Density of states near the Fermi level and defect formation energy calculated for point defects in crystals that contain tungsten

Listed below are 9 point defects in crystals that contain tungsten together with their density of states near the Fermi level and defect formation energy. Each value comes from a calculation with PBEsol in VASP.

```
crystal   crystal structure                                                                       defect  DOS within 0.4 eV of the Fermi level (states/eV per atom)  defect formation energy (eV)
RuW                 WC type                                           Ru-on-W antisite, cell of 36 atoms                                                      0.840                        -0.451
ZrHfWMo3                R3m                                          Mo-on-Hf antisite, cell of 24 atoms                                                      0.624                         1.741
WMo                    Cmme                                           W-on-Mo antisite, cell of 36 atoms                                                      0.538                         0.011
W                       bcc                                             N interstitial, cell of 33 atoms                                                      0.512                         1.184
WS3                    Imma                                            Li interstitial, cell of 33 atoms                                                      0.490                        -1.870
WMoN2              P6_3/mmc                                                  W vacancy, cell of 31 atoms                                                      0.344                         0.634
WP2                  Cmc2_1                                    P vacancy (4-fold site), cell of 35 atoms                                                      0.325                         2.725
WSi2                 I4/mmm  Si-on-W antisite, −3.6% biaxial strain in the (001) plane, cell of 27 atoms                                                      0.243                         5.198
W3Si5Ge                Fmm2                          W vacancy (next to 1 Ge and 9 Si), cell of 26 atoms                                                      0.178                         3.207
```

In most cases, a higher density of states near the Fermi level goes together with a lower defect formation energy. Comparing the Mo-on-Hf antisite in ZrHfWMo3 with the Li interstitial in WS3 shows an exception. The density of states near the Fermi level of the Mo-on-Hf antisite in ZrHfWMo3 is higher (0.624 states/eV per atom against 0.490 states/eV per atom), while its defect formation energy is higher (1.741 eV against -1.870 eV). Of the crystals in the table, the Si-on-W antisite in WSi2 has the highest defect formation energy, at 5.198 eV, and the Li interstitial in WS3 has the lowest, at -1.870 eV.